## Crystals that contain zinc: minimum direct gaps

Calculations with HISS, run in the unnamed plane-wave code, supplied the minimum direct gaps of the 11 crystals that contain zinc collected in the table below. All values refer to crystal structures that were relaxed beforehand with HSE06. One column stands apart: the mean atomic mass is read off the formula, not obtained from the calculations.

<table>
<tr><th>crystal</th><th>minimum direct gap (eV)</th><th>mean atomic mass (u)</th></tr>
<tr><td>ZnSiO3 (R-3)</td><td>7.364</td><td>28</td></tr>
<tr><td>ZnCN2 (I-42d)</td><td>5.912</td><td>26</td></tr>
<tr><td>TiZnO3 (R-3)</td><td>5.658</td><td>32</td></tr>
<tr><td>ZrZnN2 (P3m1)</td><td>4.619</td><td>46</td></tr>
<tr><td>ZnMoO4 (P2/c)</td><td>4.468</td><td>38</td></tr>
<tr><td>TaZn2N3 (Cmc2_1)</td><td>4.211</td><td>59</td></tr>
<tr><td>Mg2ZnCdSe4 (I-42m)</td><td>3.067</td><td>68</td></tr>
<tr><td>ZnSe (R3m)</td><td>2.801</td><td>72</td></tr>
<tr><td>Zn2Cd2SeS3 (R3m)</td><td>2.616</td><td>66</td></tr>
<tr><td>Ba2ZnAsN (P2_1/m)</td><td>1.739</td><td>86</td></tr>
<tr><td>ZnTe (P6_422)</td><td>1.667</td><td>96</td></tr>
</table>

Broadly speaking, a higher mean atomic mass goes hand in hand with a smaller minimum direct gap in this table. ZnSiO3 and ZnCN2 go against the tendency: ZnSiO3 has the higher mean atomic mass of the two (28 u against 26 u), while its minimum direct gap is larger (7.364 eV against 5.912 eV). Taken as a group, the 3 crystals that contain oxygen reach an average minimum direct gap of 5.830 eV, whereas the rest average 3.329 eV.